This table contains calculated Poisson's ratio, transverse speed of sound and density for 9 crystals of two elements. Method: r2SCAN+rVV10. Code: unnamed code.

| crystal | structure | Poisson's ratio | transverse speed of sound (km/s) | density (g/cm³) |
|---|---|---|---|---|
| BP | zinc blende | 0.120 | 7.641 | 3.0 |
| ScN | rock salt | 0.186 | 6.315 | 4.3 |
| RuP2 | Pnnm | 0.199 | 4.979 | 6.2 |
| SiGe3 | P-4m2 | 0.203 | 3.571 | 4.7 |
| RuAs2 | Pnnm | 0.209 | 3.830 | 8.3 |
| RuSb2 | Pnnm | 0.219 | 3.179 | 9.0 |
| PbS | rock salt | 0.269 | 2.091 | 7.6 |
| TaSe2 | Pa-3 | 0.341 | 2.181 | 8.8 |
| FeCo3 | Cu3Au type | 0.345 | 2.850 | 8.8 |

The table shows a broad inverse relation between transverse speed of sound and Poisson's ratio: a higher transverse speed of sound usually accompanies a lower Poisson's ratio. The trend does not hold for FeCo3 relative to PbS: transverse speed of sound 2.850 km/s against 2.091 km/s, Poisson's ratio 0.345 against 0.269. The crystal with the higher transverse speed of sound thus has the higher Poisson's ratio. BP has the highest transverse speed of sound in the table, 7.641 km/s. The lowest is that of PbS, 2.091 km/s. Down the group, the transverse speed of sound decreases at each step: RuP2 4.979 km/s, RuAs2 3.830 km/s, RuSb2 3.179 km/s.